Listed below are 14 films with (010) faces together with their band gap and electron affinity. Each value is the result of an r2SCAN calculation performed in GPAW 26.7.0.

```
crystal        crystal structure             film  band gap (eV)  electron affinity (eV)
Cu2SnS3(010)                  Cc           17.5 Å           0.23                     4.8
Al2AsN(010)                   Cm            8.9 Å           0.88                     3.7
Ge2SnN4(010)              P2_1/m            6.4 Å           0.95                     5.3
Si2SnN4(010)              P2_1/m            6.1 Å           0.98                     5.1
Al3Sb2As(010)               Imm2           12.7 Å           0.99                     4.2
GaAlSb2(010)              Pmc2_1            7.5 Å           1.00                     3.9
SiSn(010)                   Imm2  7.4 Å, H-capped           1.20                     3.6
AlIn2As3(010)               Imm2           12.6 Å           1.30                     3.9
Al2GaAs3(010)               Imm2           12.2 Å           1.38                     4.1
InI(010)                    Cmcm           12.4 Å           1.81                     3.0
PbCl2(010)                  Pnma            4.5 Å           3.72                     3.8
Si2N2O(010)               Cmc2_1           11.1 Å           3.75                     3.0
KCSN(010)                   Pbcm           13.1 Å           4.62                     1.6
BaCl2(010)                  Pnma            9.4 Å           5.75                     1.2
```

At the two ends of the range in band gap are Cu2SnS3(010), with 0.23 eV, and BaCl2(010), with 5.75 eV. Across the table, the electron affinity tends to decrease as the band gap increases, though not in every case.

The tendency does not hold for Al2GaAs3(010) and Al2AsN(010): with 1.38 eV the band gap of Al2GaAs3(010) is larger than the 0.88 eV of Al2AsN(010), while the electron affinity of Al2GaAs3(010), 4.1 eV, is larger than that of Al2AsN(010), 3.7 eV. Among the crystals in the table, 4 contain tin. Their mean band gap is 0.84 eV, while that of the rest is 2.52 eV.